# Computed change in volume per atom and distance to the site's neighbours for a set of point defects in crystals that contain carbon

The table below lists the change in volume per atom and distance to the site's neighbours of 9 point defects in crystals that contain carbon, as calculated with r2SCAN in VASP.

\begin{tabular}{lrrrr}
\hline
crystal & crystal structure & defect & change in volume (\%) & mean distance to neighbours (Å) \\
\hline
W2C & P-31m & Cl-doped, cell of 27 atoms & 4.20 & 2.364 \\
Ti2TaSi3C6 & P3m1 & 4.17\% N & -0.37 & 1.983 \\
Hf4CN3 & I4/mmm & 6.67\% B & 0.99 & 2.283 \\
SnC & P6\_3mc & 25\% N & 1.09 & 2.187 \\
Si4Ge3C & R3m & 6.25\% Al & 0.35 & 2.382 \\
ZrHf2C3 & P-3m1 & P-doped, cell of 24 atoms & 3.41 & 2.466 \\
NbC & rock salt & 12.5\% Cl & 6.36 & 2.493 \\
TiNbAlC & P-6m2 & 25\% N & -0.97 & 2.138 \\
Si3Ge2C & P3m1 & 5.56\% Sb & 1.90 & 2.644 \\
\hline
\end{tabular}

Across the table, crystals with a larger distance to the site's neighbours mostly have a larger change in volume per atom as well, although the link is not strict. Not every pair fits the tendency. The distance to the site's neighbours of Si4Ge3C with 6.25% Al (2.382 Å) is larger than that of SnC with 25% N (2.187 Å), but the change in volume per atom of Si4Ge3C with 6.25% Al, 0.35 %, is smaller than the 1.09 % found for SnC with 25% N. The comparison of Si3Ge2C with 5.56% Sb with Cl-doped W2C gives another exception. Although the distance to the site's neighbours of Si3Ge2C with 5.56% Sb is larger at 2.644 Å, against 2.364 Å for Cl-doped W2C, its change in volume per atom of 1.90 % is smaller than the 4.20 % found for Cl-doped W2C. For Cl-doped W2C and Si4Ge3C with 6.25% Al, the distance to the site's neighbours is almost equal, at 2.364 Å and 2.382 Å, whereas the change in volume per atom is clearly different, at 4.20 % and 0.35 %.